Calculated Poisson's ratio, Young's modulus and transverse speed of sound for crystals of space group Cm

For each of 16 crystals of space group Cm, the table gives the Poisson's ratio, Young's modulus and transverse speed of sound as calculated with MACE-MPA-0 in MACE.

<table>
<tr><th>crystal</th><th>Poisson's ratio</th><th>Young's modulus (GPa)</th><th>transverse speed of sound (km/s)</th></tr>
<tr><td>Si10GeC</td><td>0.262</td><td>109.8</td><td>4.0</td></tr>
<tr><td>KTlAg6Se4</td><td>0.362</td><td>22.6</td><td>1.1</td></tr>
<tr><td>TaNbC2</td><td>0.376</td><td>232.5</td><td>2.8</td></tr>
<tr><td>Y2GeSnO7</td><td>0.338</td><td>92.9</td><td>2.7</td></tr>
<tr><td>Zn5SeS4</td><td>0.306</td><td>79.0</td><td>2.7</td></tr>
<tr><td>AlGaBi2</td><td>0.327</td><td>45.9</td><td>1.6</td></tr>
<tr><td>MgZn2HgO4</td><td>0.363</td><td>80.6</td><td>2.2</td></tr>
<tr><td>CoNiCu</td><td>0.315</td><td>182.6</td><td>2.8</td></tr>
<tr><td>Ta2Nb4C3</td><td>0.326</td><td>261.2</td><td>3.1</td></tr>
<tr><td>Ta3Si4Ge2C5</td><td>0.280</td><td>174.3</td><td>2.9</td></tr>
<tr><td>Tl3AsSeS2</td><td>0.346</td><td>10.4</td><td>0.8</td></tr>
<tr><td>ZnHg2Se2S</td><td>0.347</td><td>43.2</td><td>1.5</td></tr>
<tr><td>AlIn3O6</td><td>0.321</td><td>117.6</td><td>2.8</td></tr>
<tr><td>Ru8Si7Ge</td><td>0.262</td><td>282.8</td><td>3.7</td></tr>
<tr><td>GdAl2GaO6</td><td>0.334</td><td>142.2</td><td>3.2</td></tr>
<tr><td>Sn4TeSe2S5</td><td>0.242</td><td>52.4</td><td>2.1</td></tr>
</table>

The highest transverse speed of sound in the table belongs to Si10GeC (4.0 km/s), the lowest to Tl3AsSeS2 (0.8 km/s). Where the transverse speed of sound is higher, the Young's modulus is mostly higher too. Against this trend, Si10GeC has a Young's modulus of 109.8 GPa, which is lower than the 232.5 GPa of TaNbC2, although its transverse speed of sound of 4.0 km/s is higher than the 2.8 km/s of TaNbC2. The mean transverse speed of sound is 3.5 km/s for the 3 crystals that contain silicon and 2.3 km/s for all other crystals in the table.